# Comparing lattice parameter c, lattice parameter b and volume per atom among crystals of space group C222 that contain silver

In this example we consider 6 crystals of space group C222 that contain silver. For each of them the lattice parameter c, lattice parameter b and volume per atom were calculated at the PET-OMAD-S level using UPET 0.3.1, and the results are collected in the following table.

```
crystal,c (Å),b (Å),volume per atom (Å³)
Mg3Cu3Ag2,5.50,8.12,15.261
Mg3Cu2Ag3,5.54,8.39,15.928
Al8CuAg3,8.70,8.77,16.550
Mg3CuAg4,5.62,8.46,16.598
Mg3Ag5,5.70,8.53,17.288
AgAuSn8,6.49,11.73,24.814
```

Broadly speaking, the lattice parameter c increases with the lattice parameter b in this set, so that a larger lattice parameter b generally means a larger lattice parameter c. The tendency does not hold for every pair. Compare AgAuSn8 and Al8CuAg3: AgAuSn8 has the larger lattice parameter b (11.73 Å against 8.77 Å), while its lattice parameter c is smaller (6.49 Å against 8.70 Å). The lattice parameter b ranges from 8.12 Å for Mg3Cu3Ag2 to 11.73 Å for AgAuSn8.